For 14 sheets that contain tantalum, the work function, density of states near the Fermi level and energy above the bulk were calculated with PBE+D3(BJ). The calculations were performed with VASP 6.6.1, and the results are collected in the table.

| crystal | form | work function (eV) | DOS within 0.2 eV of the Fermi level (states/eV per atom) | energy above the bulk (J/m²) |
|---|---|---|---|---|
| Ta3Br8 | 2 layers | 4.1 | 0.48 | 0.35 |
| TiTaTe2S2 | single layer | 4.6 | 0.60 | 0.54 |
| TaFeSe4 | single layer | 4.7 | 0.28 | 0.51 |
| HfTaSe4 | 3 layers | 4.8 | 0.38 | 0.56 |
| HfTaSe2S2 | 2 layers | 5.0 | 0.36 | 0.54 |
| Hf2TaSe4S2 | single layer | 5.0 | 0.31 | 0.47 |
| Zr3TaSe8 | 2 layers | 5.1 | 0.31 | 0.51 |
| TaWSe4 | single layer | 5.3 | 0.57 | 0.60 |
| Ta2CS2 | 2 layers | 5.3 | 0.26 | 0.63 |
| TaBiSe4 | 2 layers | 5.5 | 0.27 | 0.45 |
| TaSnS4 | 3 layers | 5.5 | 0.40 | 0.45 |
| Ta4MoS10 | single layer | 5.8 | 0.50 | 0.55 |
| Ta2WS6 | single layer | 5.9 | 0.54 | 0.57 |
| TaNbO4 | single layer | 6.9 | 0.50 | 0.44 |

No clear relation between the work function and the density of states near the Fermi level is apparent in this table. With 6.9 eV, TaNbO4 has the largest work function of all crystals in the table, whereas the work function of Ta3Br8 is smallest, at 4.1 eV.